The table below lists the volume per atom, density of states at the Fermi level and formation energy of 9 crystals that contain platinum, calculated with PBE in the unnamed code.

```
crystal	structure	volume per atom (Å³)	DOS at the Fermi level (states/eV per atom)	formation energy (eV/atom)
Ni5Pt	C2/m	11.802	1.7	-0.04
Au3PtSn2Bi2	P3m1	24.563	0.4	-0.18
Cd4Pt3	C2/m	21.055	0.4	-0.21
Cu5Pt	C2/m	12.684	0.4	-0.08
NiPtSi2	Pmc2_1	13.770	0.2	-0.59
PtSi	Pnma	15.383	0.2	-0.67
Co2PdPtSi4	Pm	13.449	0.2	-0.59
CoPtSiGe	Pm	14.368	0.2	-0.47
PdPtIr2Si4	Pm	14.882	0.1	-0.69
```

Of all entries, Ni5Pt shows the highest formation energy and PdPtIr2Si4 the lowest, with values of −0.04 eV/atom and −0.69 eV/atom. The formation energy and the density of states at the Fermi level tend to rise together: where the formation energy is higher, the density of states at the Fermi level is mostly higher too.